VASP 6.6.1 was used to compute the net spin moment per atom and volume per atom of 15 crystals of space group Imm2 with PBE. The table collects the results. The mean atomic mass is bookkeeping. It follows from the formula of each crystal.

```
crystal      mean atomic mass (u)  net moment per atom (μB)  volume per atom (Å³)
GdZnCu                         95                      2.42                 19.51
LuTiFe11C                      61                      1.51                 12.29
LuTiCo11                       67                      1.15                 12.29
Fe6As2P                        57                      1.05                 11.93
Mn19Fe4C6                      46                      0.54                  9.70
Mg3ZnCoO5                      28                      0.30                  9.69
MnCr5Sb3                       76                      0.24                 17.56
LuTiNi11                       67                      0.13                 12.16
ZrTi2TaVN5                     49                      0.10                 10.28
Ta6V3Fe3B2                    102                      0.06                 14.06
Ta4Al7Co                       81                      0.05                 15.77
Nb6Cr3Ni3C2                    65                      0.00                 13.48
Ni3W2B5                        60                      0.00                  9.81
ZrAl5Ni2Cu5                    51                      0.00                 13.70
LuMn4Al7Fe                     49                      0.00                 14.59
```

There is no obvious pattern between the mean atomic mass and the net spin moment per atom in these data. The 4 crystals that contain nickel have a mean net spin moment per atom of 0.03 μB. The others average 0.67 μB.